Crystals of space group Cmmm: calculated minimum direct gaps

This table holds calculated values, not measured ones: the minimum direct gaps of 12 crystals of space group Cmmm, obtained with PBEsol in CP2K 2026.2. The crystal structures used here had already been relaxed with PBE. The mean atomic mass is given by the formula and does not depend on the calculations.

```json
[
  {"crystal": "Y3TaO7", "mean atomic mass (u)": 51, "minimum direct gap (eV)": 3.5},
  {"crystal": "Sc3TaO7", "mean atomic mass (u)": 39, "minimum direct gap (eV)": 2.7},
  {"crystal": "ScNbO4", "mean atomic mass (u)": 34, "minimum direct gap (eV)": 2.1},
  {"crystal": "Zr2Sn3O10", "mean atomic mass (u)": 47, "minimum direct gap (eV)": 2.0},
  {"crystal": "Hf2Sn3O10", "mean atomic mass (u)": 58, "minimum direct gap (eV)": 2.0},
  {"crystal": "Ti2Sn3O10", "mean atomic mass (u)": 41, "minimum direct gap (eV)": 1.5},
  {"crystal": "TaAl3O7", "mean atomic mass (u)": 34, "minimum direct gap (eV)": 1.5},
  {"crystal": "W2TeO9", "mean atomic mass (u)": 53, "minimum direct gap (eV)": 1.4},
  {"crystal": "HfGeO4", "mean atomic mass (u)": 53, "minimum direct gap (eV)": 1.3},
  {"crystal": "W2MoO9", "mean atomic mass (u)": 51, "minimum direct gap (eV)": 1.0},
  {"crystal": "Ge2Sn3O10", "mean atomic mass (u)": 44, "minimum direct gap (eV)": 0.5},
  {"crystal": "Sc4AlInN6", "mean atomic mass (u)": 34, "minimum direct gap (eV)": 0.4}
]
```

The largest minimum direct gap in the table belongs to Y3TaO7, at 3.5 eV, and the smallest to Sc4AlInN6, at 0.4 eV. Knowing the minimum direct gap of a crystal in this table tells me little about its mean atomic mass.